Here we turn to 8 crystals that contain silicon. Their effective electron mass, effective hole mass, mean nearest-neighbour distance and formation energy, as calculated with r2SCAN in VASP, are listed in the table that follows.

```
crystal,structure,electron mass (mₑ),hole mass (mₑ),mean nearest-neighbour distance (Å),formation energy (eV/atom)
Ga2CdSiAs4,I-42m,0.1,0.13,2.422,-0.3202
SiSn3O8,C2,0.3,2.22,1.892,-1.9899
Si4GeSn2PbO16,Cm,0.4,1.57,1.833,-2.1302
Hg2SiH2O5,Imm2,0.4,1.90,1.510,-1.2789
SiGe5N8,R-3m,0.4,0.77,1.913,-0.2662
HfSi3S8,C2/m,0.4,0.55,2.286,-0.6650
SiSe2,C2,0.5,1.18,2.286,-0.3426
Ti4PdPt3Si3Sn,R3m,0.6,0.72,2.543,-0.9258
```

On the whole, crystals with a higher formation energy tend to have a smaller effective hole mass, although the trend is not without exceptions. Looking closely, SiGe5N8 and HfSi3S8 do not fit the pattern. The formation energy is −0.2662 eV/atom for SiGe5N8 and −0.6650 eV/atom for HfSi3S8, while the effective hole mass is 0.77 mₑ for SiGe5N8 and 0.55 mₑ for HfSi3S8, so the effective hole mass of SiGe5N8 is larger. The formation energy is highest for SiGe5N8, where it reaches −0.2662 eV/atom, and lowest for Si4GeSn2PbO16, where it comes to −2.1302 eV/atom.